For 7 sheets that contain bismuth, the table reports band gap, mean nearest-neighbour distance and energy above the bulk. All entries come from PBE+D3(BJ) calculations run in SIESTA 5.4.2.

| crystal | form | band gap (eV) | mean nearest-neighbour distance (Å) | energy above the bulk (J/m²) |
|---|---|---|---|---|
| ZnBi2Se4 | 2 layers | 0.577 | 2.80 | 0.491 |
| BiSbSe3 | 2 layers | 0.429 | 2.89 | 0.503 |
| BiSbTeSe2 | single layer | 0.960 | 2.93 | 0.474 |
| BiAsTe2Se | single layer | 0.776 | 2.94 | 0.494 |
| Bi2Te2S | single layer | 1.031 | 3.03 | 0.488 |
| BiSb3Te6 | single layer | 0.885 | 3.05 | 0.529 |
| BiSbI6 | 2 layers | 2.219 | 3.06 | 0.291 |

Sorting by band gap shows a tendency: the larger the band gap, the larger the mean nearest-neighbour distance, with some departures. Consider ZnBi2Se4 and BiSbSe3. Although the band gap of ZnBi2Se4 is larger (0.577 eV against 0.429 eV), its mean nearest-neighbour distance is smaller: 2.80 Å against 2.89 Å.

At 2.219 eV, the band gap of BiSbI6 is the largest listed. BiSbSe3 sits at the other end with 0.429 eV. Of the entries, 4 contain selenium. Their mean band gap is 0.685 eV, against 1.378 eV for the remainder.